**Work function, density of states near the Fermi level and mean nearest-neighbour distance of films with (0001) faces**

The table lists the work function, density of states near the Fermi level and mean nearest-neighbour distance of 9 films with (0001) faces. All values were calculated with PBEsol in GPAW.

```
crystal         crystal structure                     film  work function (eV)  DOS within 0.2 eV of the Fermi level (states/eV per atom)  mean nearest-neighbour distance (Å)
Pd(0001)                 P6_3/mmc                   15.8 Å               5.390                                                       2.24                                2.736
CoNi2(0001)             CdI2 type                    6.0 Å               4.982                                                       1.38                                2.425
Mn3Sn(0001)              P6_3/mmc                    4.2 Å               4.569                                                       1.36                                2.507
NbW2Mo4(0001)                   –  13 Å, Nb at the surface               3.546                                                       0.87                                2.633
CrSn2(0001)                P6_222                    9.9 Å               4.173                                                       0.80                                2.782
Cu2Ir(0001)                     –  13 Å, Ir at the surface               5.831                                                       0.76                                2.546
In2Ni2Au(0001)                  –  10 Å, Au at the surface               4.721                                                       0.57                                2.535
Ga2Pt2Ge(0001)                  –  10 Å, Ge at the surface               4.535                                                       0.47                                2.579
Au(0001)                 P6_3/mmc                   11.9 Å               5.338                                                       0.32                                2.888
```

The mean nearest-neighbour distance varies without a clear dependence on the work function. The work function ranges from 3.546 eV for NbW2Mo4(0001) to 5.831 eV for Cu2Ir(0001).